**Table of band gaps for crystals of space group R-3**

The table lists band gaps for 8 crystals of space group R-3, calculated at the LAK level with VASP. Before these calculations, all structures had been relaxed with r2SCAN. Unlike the other columns, the mean atomic mass follows directly from the formula.

```json
[
  {"crystal": "Y3Pd4", "mean atomic mass (u)": 98.9, "band gap (eV)": 0.00},
  {"crystal": "CuAu5Sn6", "mean atomic mass (u)": 146.7, "band gap (eV)": 0.00},
  {"crystal": "Ge", "mean atomic mass (u)": 72.6, "band gap (eV)": 0.00},
  {"crystal": "La3Co2", "mean atomic mass (u)": 106.9, "band gap (eV)": 0.00},
  {"crystal": "TaNbAg2O6", "mean atomic mass (u)": 58.6, "band gap (eV)": 2.03},
  {"crystal": "KAuC2N2", "mean atomic mass (u)": 48.0, "band gap (eV)": 2.97},
  {"crystal": "CsAuC2N2", "mean atomic mass (u)": 63.7, "band gap (eV)": 3.66},
  {"crystal": "AlGa3O6", "mean atomic mass (u)": 33.2, "band gap (eV)": 4.49}
]
```

The mean atomic mass tends to run against the band gap: a larger band gap usually comes with a lower mean atomic mass. CsAuC2N2 and TaNbAg2O6 go against this tendency: CsAuC2N2 has the larger band gap (3.66 eV against 2.03 eV), yet its mean atomic mass is higher (63.7 u against 58.6 u).